## Table of substitution energy, change in volume per atom and distance to the site's neighbours for arsenic-doped crystals that contain silicon

Each row is one of 11 arsenic-doped crystals that contain silicon. The columns hold the substitution energy, change in volume per atom and distance to the site's neighbours. We calculated them in UPET with PET-OMat-S.

| crystal | crystal structure | defect | substitution energy (eV) | change in volume (%) | mean distance to neighbours (Å) |
|---|---|---|---|---|---|
| Si5C | I-4m2 | As-doped, cell of 30 atoms | -1.769 | 4.2 | 2.51 |
| PdPtSi | half-Heusler | As-doped, cell of 24 atoms | 1.549 | 1.5 | 2.55 |
| Co2NiSi6 | P-3m1 | As-doped, cell of 36 atoms | 0.807 | 0.9 | 2.35 |
| W2MoSi6 | Immm | As-doped, cell of 27 atoms | 1.149 | 0.8 | 2.66 |
| LaIrSi3 | I4mm | As-doped, cell of 25 atoms | -0.070 | 0.8 | 2.68 |
| Si5C3 | Pm | As-doped, cell of 32 atoms | 0.719 | 0.7 | 1.97 |
| ZrTi3Si8 | Amm2 | As-doped, cell of 36 atoms | 0.286 | 0.6 | 2.67 |
| Si3Ge | P-6m2 | As-doped, cell of 32 atoms | 0.292 | 0.5 | 2.48 |
| Si3Sn | P-4m2 | As-doped, cell of 32 atoms | 0.037 | 0.5 | 2.59 |
| Si11Ge | P3m1 | As-doped, cell of 36 atoms | 0.364 | 0.2 | 2.45 |
| Si7Sn | P3m1 | As-doped, cell of 32 atoms | -0.362 | -1.5 | 2.45 |

Of all crystals here, As-doped LaIrSi3 has the largest distance to the site's neighbours: 2.68 Å. As-doped Si5C3 has the smallest distance to the site's neighbours: 1.97 Å. Sort the crystals by the substitution energy, and the distance to the site's neighbours shows no clear pattern. We treat the defects as neutral. Atoms added or removed are exchanged with the pure elements, and the energies are given on that basis.